### Minimum direct gaps of crystals that contain gallium: calculated values

The following table presents the minimum direct gaps of 10 crystals that contain gallium, as calculated with PBEsol using VASP 6.6.1. Of the quantities listed, the mean atomic mass alone is taken from the formula and not from the calculations.

```
crystal       structure  mean atomic mass (u)  minimum direct gap (eV)
Al2GaBSb2As2         Cm                    66                     0.15
Al4GaB3As8           Cm                    51                     0.44
Ba2TaGaN4          P4mm                    73                     0.66
Y2GaInN4             Pm                    52                     0.75
ScGa2InN4          P4mm                    44                     0.95
GaIn3O6              Pm                    51                     1.08
YAl2Ga2InP6          Cm                    49                     1.21
Sr2VGaO6          Fm-3m                    39                     1.53
Sc2Al3Ga3N8          Pm                    31                     2.83
LiGaO2           Pna2_1                    27                     3.26
```

The mean atomic mass and the minimum direct gap vary largely in opposite directions: a higher mean atomic mass usually coincides with a smaller minimum direct gap. A counterexample is provided by Y2GaInN4 and Al4GaB3As8. With a mean atomic mass of 52 u, Y2GaInN4 exceeds the 51 u of Al4GaB3As8 in this respect, yet its minimum direct gap is larger: 0.75 eV, as opposed to 0.44 eV for Al4GaB3As8. A comparison of averages gives a mean minimum direct gap of 1.96 eV for the 3 crystals that contain oxygen, against 1.00 eV for all other entries. The values of the minimum direct gap span the interval between 0.15 eV, found for Al2GaBSb2As2, and 3.26 eV, found for LiGaO2. Computations of this nature leave open whether every one of these crystals can be produced, and a number of them remain theoretical.